## Results for crystals of space group Immm: maximum atomic spin moment and volume per atom

The following table gives the maximum atomic spin moment and volume per atom for 7 crystals of space group Immm. The values are results of PBEsol calculations run in Quantum ESPRESSO 7.5.

\begin{tabular}{lrr}
\hline
crystal & max. spin moment of an atom (μB) & volume per atom (Å³) \\
\hline
Ni2Au & 0.5 & 12.6 \\
Co2Pd & 1.8 & 12.0 \\
AlNiF5 & 1.7 & 11.3 \\
Sc3FeC4 & 0.6 & 10.8 \\
Ti2NbVO8 & 1.2 & 10.6 \\
VWO4 & 1.0 & 10.4 \\
Fe2MoB4 & 0.7 & 8.1 \\
\hline
\end{tabular}

Knowledge of the maximum atomic spin moment of a crystal in this table gives little indication of its volume per atom. The crystals Co2Pd and Ni2Au mark the two ends of the range in maximum atomic spin moment, with 1.8 μB and 0.5 μB, respectively.